Gap between filled and empty levels and defect formation energy of point defects in crystals that contain carbon from calculation

Calculations with r2SCAN in VASP provided the gap between filled and empty levels and defect formation energy of the 9 point defects in crystals that contain carbon listed here.

```
crystal,crystal structure,defect,gap between filled and empty levels (eV),defect formation energy (eV)
SiC,P3m1,"Si vacancy (site 5 of 5), cell of 39 atoms",0.54,6.5
NiCO3,R-3c,"C interstitial, cell of 41 atoms",0.30,5.6
Y3InC,Pm-3m,"In vacancy, cell of 34 atoms",0.00,4.3
Si2Ge2SnC,P3m1,"Sn vacancy, cell of 23 atoms",0.00,4.0
GeSiC2,P-4m2,"C vacancy (next to 4 Ge), cell of 31 atoms",0.00,2.8
Si5PbC6,Pm,"C vacancy (site 1 of 6), cell of 23 atoms",0.00,2.1
TiSiC2,P3m1,"Ti-on-Si antisite (site 1 of 2), cell of 32 atoms",1.26,0.3
K2PtC2,P-3m1,"O interstitial, cell of 31 atoms",0.64,-0.6
Si5C3,P-43m,"C-on-Si antisite (next to 4 Si), cell of 32 atoms",0.00,-3.4
```

For these crystals, the defect formation energy and the gap between filled and empty levels appear unrelated. The defect formation energy ranges from -3.4 eV for the C-on-Si antisite in Si5C3 to 6.5 eV for the Si vacancy in SiC. All defects are treated as neutral. Their energies are given for atoms exchanged with the pure elements.